### Table of point defects in crystals that contain nickel with change in volume per atom and distance to the site's neighbours

The table holds 9 point defects in crystals that contain nickel. It lists their change in volume per atom and distance to the site's neighbours. UPET was used to compute these with PET-MAD-S 1.6.

| crystal | crystal structure | defect | change in volume (%) | mean distance to neighbours (Å) |
|---|---|---|---|---|
| CaNi2 | cubic Laves | Cd-doped, cell of 24 atoms | -1.55 | 2.9234 |
| ScNi2 | cubic Laves | 25% Hf | -0.06 | 2.8659 |
| Ni3P | I-4 | S-doped, cell of 32 atoms | 0.18 | 2.2837 |
| Ni3S2 | R32 | 7.14% Cl, −3% biaxial strain in the (0001) plane | 0.52 | 2.3420 |
| MnFeNi | P3m1 | 11.1% Cr | 0.53 | 2.4455 |
| NiSi | Pmmn | 12.5% Zn, +0.75% biaxial strain in the (001) plane | 0.92 | 2.5417 |
| Al2NiCu | P4/mmm | Pt-doped, cell of 32 atoms | 1.04 | 2.7366 |
| NiCuSb2 | P-3m1 | 16.7% Al | 2.90 | 2.7234 |
| NiPdSiGe | Pmm2 | 25% Sn | 3.38 | 2.7112 |

Cd-doped CaNi2 has the largest distance to the site's neighbours in the table, at 2.9234 Å. S-doped Ni3P has the smallest, at 2.2837 Å. The change in volume per atom and the distance to the site's neighbours seem unrelated in this set.